I ran PBEsol calculations in VASP on 13 single layers to get their mean nearest-neighbour distance, work function and density of states near the Fermi level. The table gives the results.

\begin{tabular}{lrrr}
\hline
crystal & mean nearest-neighbour distance (Å) & work function (eV) & DOS within 0.2 eV of the Fermi level (states/eV per atom) \\
\hline
TiTaTe2S2 & 2.54 & 4.71 & 0.59 \\
SnTe2 & 2.94 & 5.05 & 0.50 \\
Ti2PTe2 & 2.57 & 5.00 & 0.50 \\
WMo3S12 & 2.24 & 5.32 & 0.35 \\
ZrSn2Te4Se2 & 2.80 & 5.21 & 0.27 \\
CoI2 & 2.61 & 4.51 & 0.81 \\
HfTi2Se6 & 2.56 & 5.33 & 0.24 \\
TiClO & 2.13 & 5.16 & 0.48 \\
ReMo2S6 & 2.37 & 4.24 & 0.49 \\
Pt2WS6 & 2.38 & 4.96 & 0.61 \\
ZrHfNb2Se8 & 2.60 & 5.05 & 0.44 \\
TiMoS4 & 2.39 & 6.14 & 0.55 \\
ReTe2 & 2.68 & 3.86 & 0.69 \\
\hline
\end{tabular}

The highest density of states near the Fermi level here belongs to CoI2, at 0.81 states/eV per atom. At the other end is HfTi2Se6, with 0.24 states/eV per atom. Where the work function is larger, the density of states near the Fermi level tends to be lower, with some exceptions. An exception I find is TiMoS4, whose work function (6.14 eV) is larger than that of ZrHfNb2Se8 (5.05 eV) while its density of states near the Fermi level (0.55 states/eV per atom) is higher than that of ZrHfNb2Se8 (0.44 states/eV per atom). For the 3 entries that contain selenium, the mean density of states near the Fermi level comes to 0.32 states/eV per atom, compared with 0.56 states/eV per atom for all others.